## Table of band gap and electron affinity for films that contain zirconium

For 7 films that contain zirconium, the band gap and electron affinity were calculated with LDA using VASP 6.6.1, and the results are given below. Before these calculations, all structures had been relaxed with PBEsol.

| crystal | crystal structure | film | band gap (eV) | electron affinity (eV) |
|---|---|---|---|---|
| ZrHfO4(010) | Pc | 15.7 Å | 3.6 | 3.988 |
| ZrInAgTe3(010) | P2_1/m | 4.1 Å | 1.0 | 4.612 |
| ZrO2(001) | P2_1/c | 5.2 Å | 3.9 | 3.569 |
| Ba2ZrO4(001) | I4/mmm | 20.2 Å | 2.9 | 1.210 |
| ZrSiC2(11-20) | R3m | 6.6 Å | 0.7 | 3.194 |
| ZrSeO(001) | P2_13 | 11.6 Å | 1.4 | 3.370 |
| ZrTiO4(100) | C2/m | 6.1 Å | 3.5 | 4.400 |

No clear connection between the band gap and the electron affinity appears in these data. Of all entries, ZrInAgTe3(010) has the largest electron affinity (4.612 eV) and Ba2ZrO4(001) the smallest (1.210 eV).